This memo covers 10 crystals of space group P1 that contain oxygen. Their longitudinal speed of sound and lattice parameter b were calculated with LAMMPS using rigid-ion Morse, and the results are tabulated below. Mean atomic mass is included for reference. It is set by the formula and is not a calculated quantity.

```
crystal         mean atomic mass (u)  longitudinal speed of sound (km/s)  b (Å)
Li2Al2Si3GeO12                    21                                 8.1   6.28
CaMgGe4O10                        32                                 7.1   5.58
Li4Si3GeO10                       19                                 6.9   5.87
Li2Sc2SiGe3O12                    27                                 6.8   6.75
Li2Al2SiGe3O12                    25                                 6.8   6.46
Mg4SiGe2SnO12                     29                                 6.8   6.46
TiSiSnO6                          32                                 5.4   5.39
MgZn3Si2Ge2O12                    31                                 5.1   6.87
Ba4Si3GeO12                       45                                 3.8   5.75
Ba4SiGe3O12                       49                                 3.5   5.84
```

Crystals whose mean atomic mass is higher mostly show a lower longitudinal speed of sound. This does not hold for every pair. CaMgGe4O10 has the higher mean atomic mass (32 u against 27 u for Li2Sc2SiGe3O12), yet its longitudinal speed of sound is higher: 7.1 km/s against 6.8 km/s. The 4 crystals that contain lithium have a mean longitudinal speed of sound of 7.2 km/s, against 5.3 km/s for the remainder.